### A table of degree of spin polarisation near the Fermi level and maximum atomic spin moment for crystals that contain iron

This table collects calculated values for 10 crystals that contain iron. The properties shown are degree of spin polarisation near the Fermi level and maximum atomic spin moment, and every value comes from WC calculations in FLEUR. Before these calculations, the crystal structures had been relaxed with PBE.

| crystal | degree of spin polarisation (%) | max. spin moment of an atom (μB) |
|---|---|---|
| MnFeCo3Pt3 (P4mm) | 35 | 3.408 |
| Fe2NiPt3 (P2/m) | 54 | 3.016 |
| Fe4Co3Pt (Cmmm) | 69 | 2.825 |
| ZnFe6Sn (P2/m) | 31 | 2.624 |
| Fe3Co (Cmmm) | 10 | 2.541 |
| Fe5W3 (Im-3m) | 32 | 2.412 |
| FeGe (P6_3/mmc) | 58 | 1.983 |
| Nb2MnFe (P4/mmm) | 50 | 1.153 |
| FeGe (P2_13) | 73 | 1.142 |
| Zr2FeB2 (P4/mbm) | 1 | 0.445 |

Sorting the crystals by degree of spin polarisation near the Fermi level does not bring any order into the maximum atomic spin moment. In this table, the two properties are not clearly related. Of all the crystals in the table, FeGe (P2_13) has the highest degree of spin polarisation near the Fermi level, at 73 %, and Zr2FeB2 has the lowest degree of spin polarisation near the Fermi level, at 1 %.